For 9 crystals that contain carbon, the table gives the volume per atom, density of states near the Fermi level and formation energy. The values come from calculations with PBEsol, carried out in the unnamed plane-wave code.

| crystal | volume per atom (Å³) | DOS within 0.2 eV of the Fermi level (states/eV per atom) | formation energy (eV/atom) |
|---|---|---|---|
| FeCO3 (R-3c) | 9.39 | 0.89 | -1.214 |
| TiWC (I-4m2) | 12.63 | 0.56 | -0.424 |
| NbVC2 (R-3m) | 9.90 | 0.43 | -0.541 |
| TiNbC2 (R-3m) | 10.47 | 0.31 | -0.812 |
| Ta3NbC4 (P4/mmm) | 10.96 | 0.31 | -0.675 |
| Ta2W3CN4 (I4/mmm) | 10.53 | 0.25 | -0.469 |
| MoC (WC type) | 10.16 | 0.21 | -0.227 |
| NbAlC2 (P3m1) | 12.25 | 0.19 | 0.040 |
| Ga2BC2 (I4/mmm) | 10.80 | 0.15 | 0.702 |

Of all crystals in the table, FeCO3 has the highest density of states near the Fermi level, at 0.89 states/eV per atom. The lowest density of states near the Fermi level belongs to Ga2BC2, at 0.15 states/eV per atom. The formation energy mostly falls as the density of states near the Fermi level rises. One exception is TiWC. Its density of states near the Fermi level of 0.56 states/eV per atom exceeds the 0.31 states/eV per atom of TiNbC2, but its formation energy (-0.424 eV/atom) is higher than that of TiNbC2 (-0.812 eV/atom).